A table of maximum shift of a host atom and defect formation energy for point defects in crystals that contain strontium

Let me start with what is in the table: 9 point defects in crystals that contain strontium and their maximum shift of a host atom and defect formation energy, each value from an unnamed-code calculation with PBEsol.

| crystal | crystal structure | defect | max. shift of a host atom (Å) | defect formation energy (eV) |
|---|---|---|---|---|
| SrTaO3 | cubic perovskite | Sr-on-Ta antisite, cell of 40 atoms | 0.14 | 1.98 |
| Sr3Ir2O7 | Ccce | Ir vacancy, cell of 47 atoms | 0.68 | 1.15 |
| Sr2MgB2S6 | C2/m | S vacancy (3-fold site), cell of 32 atoms | 0.70 | 3.46 |
| SrCuO2 | Cmcm | O vacancy (6-fold site), cell of 31 atoms | 0.18 | 3.95 |
| CsSrGa4H4 | P2/m | C interstitial, cell of 41 atoms | 2.68 | 2.00 |
| Sr3P2 | P-3m1 | Xe interstitial, cell of 31 atoms | 0.13 | 2.17 |
| BaSrTi2O6 | Cm | O interstitial, cell of 31 atoms | 0.95 | 1.52 |
| SrCu2S2 | I4/mmm | H interstitial, cell of 46 atoms | 0.25 | 1.51 |
| BaSrCa8 | P4/m | Ca interstitial, cell of 31 atoms | 1.46 | 1.69 |

Of all the crystals here, the C interstitial in CsSrGa4H4 gives the largest maximum shift of a host atom, 2.68 Å, and the Xe interstitial in Sr3P2 the smallest maximum shift of a host atom, 0.13 Å. Here the maximum shift of a host atom doesn't say much about the defect formation energy, and the two don't line up in any clear way.

We take neutral defects, and the energies refer to atoms exchanged with the pure elements.